Below are calculated values of the densities of states near the Fermi level for 7 crystals of space group Cmmm that contain oxygen. The method is vdW-DF-C09, and the program is SIESTA. The structures used here come from an earlier relaxation with PBE. The mean atomic mass follows directly from the formula. No calculation is needed for it.

```
crystal,mean atomic mass (u),DOS within 0.2 eV of the Fermi level (states/eV per atom)
TaIrO4,72.9,0.259
TaNbO4,56.3,0.496
TiTaO4,48.8,0.533
NbRuO4,43.0,0.638
TaWO4,71.5,0.449
NbVO4,34.6,0.588
TiNbO4,34.1,0.589
```

Most crystals with a higher mean atomic mass have a lower density of states near the Fermi level. The rule is not strict. NbRuO4 and NbVO4 go against this tendency. The mean atomic mass of NbRuO4 is higher, 43.0 u against 34.6 u. Yet its density of states near the Fermi level is higher, 0.638 states/eV per atom against 0.588 states/eV per atom. The mean density of states near the Fermi level is 0.434 states/eV per atom for the 4 crystals that contain tantalum. It is 0.605 states/eV per atom for the remaining crystals. The density of states near the Fermi level of NbRuO4 is 0.638 states/eV per atom, the highest in the table. The density of states near the Fermi level of TaIrO4 is 0.259 states/eV per atom, the lowest.